# Calculated electron affinity, ionisation energy and effective electron mass of sheets that contain antimony

This brief covers 8 sheets that contain antimony. Their electron affinity, ionisation energy and effective electron mass, as listed in the table, were calculated with PBEsol in VASP 6.6.1.

```
crystal      electron affinity (eV)  ionisation energy (eV)  electron mass (mₑ)
Bi4Sb2S9                        5.3                   5.928               0.146
BiSb3S6                         5.2                   5.854               0.158
InSbTeSe2                       5.2                   5.393               0.252
Bi3SbTe3Se3                     4.9                   5.332               0.097
NaSbBr4                         4.7                   6.684               0.459
BaSb2Te4                        4.6                   5.352               0.110
ScSbS3                          4.4                   6.051               0.277
PbSb2Te4                        4.4                   5.075               0.091
```

Among the crystals listed, NaSbBr4 has the largest effective electron mass (0.459 mₑ) and PbSb2Te4 the smallest (0.091 mₑ). As a rule, though not without exception, the crystals with a higher ionisation energy also show a larger effective electron mass. Bi4Sb2S9 and InSbTeSe2 run against this tendency. The ionisation energy of Bi4Sb2S9 is higher (5.928 eV against 5.393 eV), yet its effective electron mass is smaller (0.146 mₑ against 0.252 mₑ). InSbTeSe2 (ionisation energy 5.393 eV, effective electron mass 0.252 mₑ) and Bi3SbTe3Se3 (ionisation energy 5.332 eV, effective electron mass 0.097 mₑ) are nearly matched in the first property and distinct in the second.